The table below lists the Young's modulus and longitudinal speed of sound of 11 crystals that contain molybdenum, which we calculate with HSE06 in the unnamed code. We take the mean atomic mass from the formula, not from the calculations.

| crystal | structure | mean atomic mass (u) | Young's modulus (GPa) | longitudinal speed of sound (km/s) |
|---|---|---|---|---|
| CrMoP2 | P-3m1 | 52.5 | 410.2 | 8.25 |
| VMoGe4 | Cmme | 72.9 | 318.0 | 6.49 |
| VMoSi2Ge2 | Aem2 | 58.1 | 350.1 | 7.41 |
| Ta3MoC4 | Pmmm | 85.9 | 583.5 | 7.13 |
| AlCu2Mo | P4/mmm | 62.5 | 221.5 | 6.03 |
| Al5Mo | R32 | 38.5 | 230.8 | 7.81 |
| VMo7 | P4/mmm | 90.3 | 341.5 | 6.78 |
| TaMo7 | P4/mmm | 106.6 | 346.4 | 6.37 |
| AlMoO4 | Cmmm | 31.2 | 382.9 | 9.34 |
| MoP2 | Cmc2_1 | 52.6 | 355.0 | 8.05 |
| TiMoN | Imma | 52.6 | 275.6 | 7.28 |

Most crystals that have a higher mean atomic mass show a lower longitudinal speed of sound. One departure is seen for VMo7, whose mean atomic mass of 90.3 u is higher than the 62.5 u of AlCu2Mo, while its longitudinal speed of sound of 6.78 km/s is higher than the 6.03 km/s of AlCu2Mo. At the top of the range for longitudinal speed of sound stands AlMoO4 with 9.34 km/s. At the bottom stands AlCu2Mo with 6.03 km/s.